**Young's modulus and longitudinal speed of sound of crystals that contain arsenic**

The following values of the Young's modulus and longitudinal speed of sound refer to 19 crystals that contain arsenic and were obtained from PET-OMat-S calculations performed with UPET. It should be kept in mind that calculations of this type say nothing about whether all of these crystals can be made. Some exist only on paper.

```
crystal,structure,Young's modulus (GPa),longitudinal speed of sound (km/s)
Sr3As2,R-3c,37,3.69
AlIn2As2N,Imm2,38,4.12
In4SbAs2P,Cmmm,52,3.56
GaIn4Sb2As3,Cm,61,3.78
In6As5P,Cm,68,4.05
AlIn4As3P2,R3m,74,4.44
Zn2GeSnAs4,Aem2,75,4.23
Al4SbAs3,Pm-3m,75,4.86
AlGa2In2As5,Cm,80,4.46
CeAg2As2,P-3m1,83,3.95
AlGa2SbAs2,I-4m2,85,4.63
ZnSiSbAs,I2_12_12_1,86,4.63
Ga4In2As3P3,Cm,91,4.81
AlGa3SbAs2P,Cm,93,4.89
Al2InAs2N,I-4m2,94,5.23
Al6AsP5,Cm,115,7.45
NiIrAs,P4/nmm,138,4.53
Al2B3As5,R3m,141,6.20
Ta2AsP,Imm2,267,5.34
```

Among the crystals listed, Ta2AsP has the highest Young's modulus, at 267 GPa, and Sr3As2 the lowest, at 37 GPa. In general, a higher Young's modulus goes together with a higher longitudinal speed of sound in this set, although the relation is not strict. An exception is CeAg2As2 compared with AlIn4As3P2: its Young's modulus is higher, 83 GPa against 74 GPa, yet its longitudinal speed of sound, 3.95 km/s, is lower than the 4.44 km/s of AlIn4As3P2.